A table of volume per atom, density and density of states near the Fermi level for crystals of space group R-3m

For this table we took 16 crystals of space group R-3m and ran LDA calculations in VASP to get their volume per atom, density and density of states near the Fermi level. The mean atomic mass column came from the formulas, not from the calculations.

| crystal | volume per atom (Å³) | density (g/cm³) | DOS within 0.2 eV of the Fermi level (states/eV per atom) | mean atomic mass (u) |
|---|---|---|---|---|
| PtRh | 14.06 | 17.60 | 1.613 | 149.00 |
| MnW3 | 14.40 | 17.49 | 0.825 | 151.61 |
| Au4C3 | 13.82 | 14.14 | 0.424 | 117.70 |
| HfTaC2 | 11.35 | 14.03 | 0.275 | 95.87 |
| RhRu | 13.15 | 12.88 | 0.960 | 101.99 |
| Zr2Hf3N5 | 11.33 | 11.55 | 0.318 | 78.80 |
| TiWC2 | 9.88 | 10.75 | 0.307 | 63.93 |
| TaVTe2 | 18.93 | 10.68 | 1.213 | 121.77 |
| Hf2Al3Rh | 16.07 | 9.31 | 0.799 | 90.14 |
| Li2Zn4PdPt | 13.11 | 9.13 | 0.295 | 72.11 |
| La2GaInAg4 | 21.13 | 8.78 | 0.371 | 111.73 |
| NbCrN2 | 9.19 | 7.81 | 0.503 | 43.23 |
| TiTaSi2 | 15.94 | 7.42 | 0.600 | 71.25 |
| DyY | 28.55 | 7.31 | 5.718 | 125.70 |
| Ti5CN4 | 9.22 | 5.53 | 0.371 | 30.74 |
| ScVC2 | 9.99 | 4.98 | 0.214 | 29.98 |

There was a rough trend: a higher mean atomic mass tended to come with a higher density of states near the Fermi level. An exception we marked was HfTaC2. Its mean atomic mass of 95.87 u was higher than the 43.23 u of NbCrN2, but its density of states near the Fermi level of 0.275 states/eV per atom came out lower than the 0.503 states/eV per atom of NbCrN2. For density of states near the Fermi level, the range ran from 0.214 states/eV per atom for ScVC2 up to 5.718 states/eV per atom for DyY.